**Worked example: band gap and ionisation energy of films that contain magnesium**

The following table collects the band gap and ionisation energy for 11 films that contain magnesium. Every entry comes from a calculation with PBE in VASP.

\begin{tabular}{lrrrr}
\hline
crystal & crystal structure & film & band gap (eV) & ionisation energy (eV) \\
\hline
MgTa2O6(001) & P4\_2/mnm & 9.3 Å & 2.6 & 7.57 \\
MgTe(11-20) & wurtzite & 13.8 Å & 2.6 & 5.86 \\
MgZnSeS(11-20) & R3m & 8.1 Å & 2.5 & 6.11 \\
MgGeN2(010) & Pna2\_1 & 16.6 Å & 2.1 & 5.48 \\
MgSnO3(11-20) & R-3 & 5.3 Å & 2.0 & 6.83 \\
MgZnO2(100) & Ama2 & 8.2 Å & 1.9 & 5.59 \\
MgHgTeSe(11-20) & R3m & 6.7 Å & 1.4 & 5.37 \\
MgSe(110) & rock salt & 7.8 Å & 1.3 & 5.14 \\
Mg3P2(111) & Pn-3m & 3.5 Å & 1.2 & 4.22 \\
MgHfN2(110) & I-42d & 5.1 Å & 1.2 & 3.86 \\
SrMgCdP2(0001) & – & 15 Å, Mg at the surface & 1.1 & 3.83 \\
\hline
\end{tabular}

In most rows, the ionisation energy is higher when the band gap is larger. This is a tendency rather than a strict rule. An exception appears with MgTe(11-20) and MgSnO3(11-20). Although MgTe(11-20) has the larger band gap (2.6 eV against 2.0 eV), its ionisation energy of 5.86 eV is lower than the 6.83 eV of MgSnO3(11-20).